VASP calculations at the PBE level gave the electron affinity, ionisation energy and minimum direct gap of 6 films with (010) faces shown in the table. The crystal structures had been relaxed with PBEsol before these calculations.

| crystal | crystal structure | film | electron affinity (eV) | ionisation energy (eV) | minimum direct gap (eV) |
|---|---|---|---|---|---|
| ZrHfO4(010) | P2_1/m | 7.1 Å | 2.26 | 5.792 | 3.592 |
| AlH3(010) | Pnnm | 11.0 Å | 3.36 | 6.274 | 2.968 |
| SiGe(010) | Cm | 3.9 Å, H-capped | 2.96 | 4.988 | 2.032 |
| Al2GaAs3(010) | Imm2 | 18.1 Å | 4.21 | 5.146 | 1.508 |
| ZnCdHgTe3(010) | Imm2 | 6.7 Å | 3.77 | 4.996 | 1.224 |
| CuAgSnSe3(010) | Cm | 6.2 Å | 4.84 | 5.006 | 0.206 |

Crystals with a larger minimum direct gap mostly have a smaller electron affinity. The trend is broken by AlH3(010) and SiGe(010). With 2.968 eV, AlH3(010) has a larger minimum direct gap than SiGe(010) with 2.032 eV, but the electron affinity of AlH3(010) (3.36 eV) is larger than that of SiGe(010) (2.96 eV). CuAgSnSe3(010) has the largest electron affinity (4.84 eV) and ZrHfO4(010) the smallest (2.26 eV).